## Phonon-limited resistivities at 300 K in crystals that contain carbon

The following table contains the phonon-limited resistivities at 300 K of 15 crystals that contain carbon. None of the values are measured. They were obtained from calculations with PBEsol in the unnamed code. The mean atomic mass needs no calculation, since it is determined by the formula of each crystal.

```
crystal	resistivity from phonons at 300 K (μΩ cm)	mean atomic mass (u)
WMoC2 (Imm2)	9.2	76
ZrHf2CN2 (P3m1)	13.4	81
HfC (rock salt)	13.4	95
TiTa3C4 (I4/mmm)	14.6	80
Hf2TaC3 (I4/mmm)	14.7	96
Ti2CS (P6_3/mmc)	14.8	35
TiTaC2 (P-4m2)	15.0	63
TiTaNbC3 (I4mm)	16.0	60
TaNbC2 (P4/nmm)	17.8	74
Ti2NbC3 (P-3m1)	18.1	37
V3Ga2WC2 (P3m1)	19.3	63
V2GeC (R3m)	21.0	47
Ti2VCN2 (I4/mmm)	24.4	31
Nb2CS (P6_3/mmc)	27.9	57
TiVCN (R3m)	30.3	31
```

In this set, TiVCN stands at the top in phonon-limited resistivity at 300 K, with 30.3 μΩ cm, and WMoC2 at the bottom, with 9.2 μΩ cm. Crystals with a higher phonon-limited resistivity at 300 K tend to have a lower mean atomic mass, although the relation is not strict. A case that does not fit is that of V3Ga2WC2 and Ti2CS. The phonon-limited resistivity at 300 K is 19.3 μΩ cm for V3Ga2WC2 and 14.8 μΩ cm for Ti2CS, and the mean atomic mass is 63 u and 35 u, so the crystal with the higher phonon-limited resistivity at 300 K here has the higher mean atomic mass. The 4 crystals that contain vanadium have a mean phonon-limited resistivity at 300 K of 23.8 μΩ cm, compared with 15.9 μΩ cm for the others. A similar phonon-limited resistivity at 300 K does not guarantee a similar mean atomic mass. For Hf2TaC3 the two values are 14.7 μΩ cm and 96 u, and for Ti2CS they are 14.8 μΩ cm and 35 u.

A calculation of this kind does not reveal whether a crystal can be made. Some of the crystals considered here exist only on paper.